### Band gaps of crystals that contain sulfur

This table holds calculated band gaps for 12 crystals that contain sulfur. The method is HSE06+D3(BJ), the program VASP. Before these calculations, all structures had been relaxed with PBEsol. Unlike the other columns, the mean atomic mass comes from the formula alone.

| crystal | structure | band gap (eV) | mean atomic mass (u) |
|---|---|---|---|
| Li8SeS3 | Pm-3m | 4.01 | 19.2 |
| MgZnSeS | P3m1 | 2.95 | 50.2 |
| Zn4CdS5 | R3m | 2.83 | 53.4 |
| Cd4SiS6 | Cc | 2.69 | 60.9 |
| GeSeS | C2 | 2.65 | 61.2 |
| GeSeS | I2_12_12_1 | 2.59 | 61.2 |
| BaCuSF | P4/nmm | 2.74 | 63.0 |
| Zn2Cd2SeS3 | P3m1 | 1.86 | 66.3 |
| Ge2Se3S | C2 | 2.43 | 69.0 |
| GaInSeS | Pmn2_1 | 1.68 | 73.9 |
| ZnHgSeS | P3m1 | 0.84 | 94.3 |
| Hg3SeS2 | I-4m2 | 0.21 | 124.1 |

The band gap ranges from 0.21 eV for Hg3SeS2 to 4.01 eV for Li8SeS3. Crystals with a higher mean atomic mass mostly have a smaller band gap. Compare BaCuSF with GeSeS (C2): mean atomic mass 63.0 u against 61.2 u, band gap 2.74 eV against 2.65 eV. The mean atomic mass of BaCuSF is higher, and still its band gap is larger.